Density and mean nearest-neighbour distance of crystals of three elements

We consider 12 crystals of three elements. Their density and mean nearest-neighbour distance were calculated at the PBEsol level with Quantum ESPRESSO and are listed in the table. Only the mean atomic mass is not a computed quantity here, as it is determined by the formula.

| crystal | mean atomic mass (u) | density (g/cm³) | mean nearest-neighbour distance (Å) |
|---|---|---|---|
| GaAu4Pb (R3) | 177.47 | 15.18 | 2.78 |
| Pb4SeS3 (P4/mmm) | 125.49 | 7.91 | 2.95 |
| Sc2ZnPb (P4/mmm) | 90.62 | 7.34 | 2.95 |
| CoNiCu (I4mm) | 60.39 | 9.39 | 2.43 |
| Nb6C5N (P-31m) | 52.62 | 8.04 | 2.21 |
| InAlN2 (Cmmm) | 42.45 | 6.72 | 2.11 |
| MgGeP2 (P-4m2) | 39.72 | 3.02 | 2.39 |
| SrMnO3 (P6_3/mmc) | 38.11 | 5.21 | 2.05 |
| ScGaN2 (Pmc2_1) | 35.67 | 4.68 | 1.98 |
| NbVO4 (Imm2) | 34.64 | 3.28 | 1.86 |
| Mg3CdO4 (P-43m) | 31.17 | 4.01 | 2.01 |
| CaSi2O5 (C2/c) | 22.03 | 3.65 | 1.73 |

Crystals with a higher mean atomic mass tend to have a larger mean nearest-neighbour distance as well, although the trend is not strict. An example that departs from the trend is GaAu4Pb. Its mean atomic mass of 177.47 u lies above the 90.62 u of Sc2ZnPb, yet its mean nearest-neighbour distance is smaller: 2.78 Å against 2.95 Å.